## Calculated electron affinity, minimum direct gap and mean nearest-neighbour distance of films with (100) faces that contain oxygen

Each of the 13 films with (100) faces that contain oxygen in the table was calculated with PBE using VASP, and the columns give their electron affinity, minimum direct gap and mean nearest-neighbour distance.

| crystal | crystal structure | film | electron affinity (eV) | minimum direct gap (eV) | mean nearest-neighbour distance (Å) |
|---|---|---|---|---|---|
| Mg3Zn2Cd3O8(100) | – | 8 Å, Cd at the surface | 3.9 | 1.377 | 2.12 |
| Ga3InO6(100) | – | 12 Å, In at the surface | 4.7 | 2.004 | 1.90 |
| Ga2O3(100) | C2/m | 6.1 Å | 5.0 | 2.058 | 1.89 |
| MgPbO2(100) | P4/nmm | 6.4 Å | 3.4 | 2.169 | 2.07 |
| Ta2O5(100) | Pmmn | 9.7 Å | 3.8 | 2.316 | 1.92 |
| NaLaTi2O6(100) | I-42m | 10.9 Å | 3.8 | 2.461 | 1.99 |
| Zn3SO2(100) | Imm2 | 3.5 Å | 3.7 | 2.539 | 1.96 |
| Mg3ZnO4(100) | I4/mmm | 8.5 Å | 2.5 | 2.711 | 2.11 |
| HfTiO4(100) | I-4m2 | 5.9 Å | 4.1 | 2.768 | 1.90 |
| TaNbO5(100) | Pmn2_1 | 3.9 Å | 4.0 | 2.836 | 1.86 |
| HgWTeO6(100) | P-42_1m | 5.3 Å | 4.3 | 3.022 | 1.85 |
| ZrO2(100) | – | 9 Å, Zr at the surface | 2.2 | 3.037 | 2.07 |
| SiO2(100) | rutile | 19.0 Å | 3.9 | 4.426 | 1.76 |

Of the crystals listed, Ga2O3(100) has the largest electron affinity, 5.0 eV, and ZrO2(100) the smallest, 2.2 eV. On the whole, the mean nearest-neighbour distance is smaller where the electron affinity is larger. The trend does not hold for Ga3InO6(100) and SiO2(100). With 4.7 eV, Ga3InO6(100) has the larger electron affinity (against 3.9 eV for SiO2(100)), but its mean nearest-neighbour distance is larger: 1.90 Å against 1.76 Å. A further exception is found for Mg3Zn2Cd3O8(100) and Zn3SO2(100). The electron affinity of Mg3Zn2Cd3O8(100) is larger (3.9 eV against 3.7 eV), yet its mean nearest-neighbour distance is larger (2.12 Å against 1.96 Å). The 3 crystals that contain magnesium have a mean electron affinity of 3.3 eV, compared with 4.0 eV for the rest.